### Calculated band gaps of crystals that contain magnesium

Here we look at 9 crystals that contain magnesium. Their band gaps, as listed below, are results of calculations with B3LYP, performed in VASP. All structures had been relaxed beforehand, using PBEsol. The column of mean atomic masses requires no calculation of this kind, since it is determined by the formula alone.

| crystal | band gap (eV) | mean atomic mass (u) |
|---|---|---|
| MgZnSi2N4 (Pc) | 5.5 | 25.24 |
| MgSnN2 (P3m1) | 1.1 | 42.76 |
| MgTiO3 (R-3) | 5.5 | 24.03 |
| MgF2 (rutile) | 9.6 | 20.77 |
| Mg2TiO4 (I-42d) | 6.5 | 22.92 |
| Mg3Sb2 (P-3m1) | 1.0 | 63.29 |
| MgGeN2 (P3m1) | 1.8 | 31.24 |
| MgSiN2 (P3m1) | 3.3 | 20.10 |
| MgV2O6 (C2/m) | 4.3 | 24.69 |

Broadly speaking, the mean atomic mass decreases as the band gap increases in this set, so that a larger band gap generally means a lower mean atomic mass. Not every crystal fits this picture. For MgZnSi2N4 the band gap is 5.5 eV, which is larger than the 3.3 eV of MgSiN2, but for MgSiN2 the mean atomic mass is 20.10 u, and that of MgZnSi2N4, 25.24 u, is higher. If we separate the 4 crystals that contain nitrogen from the rest, we find an average band gap of 2.9 eV for this group and 5.4 eV for the remaining crystals. The band gap ranges from 1.0 eV for Mg3Sb2 to 9.6 eV for MgF2. The series MgSiN2 3.3 eV, MgGeN2 1.8 eV, MgSnN2 1.1 eV is instructive. Only one element changes, moving down a group of the periodic table, and the band gap falls at every step.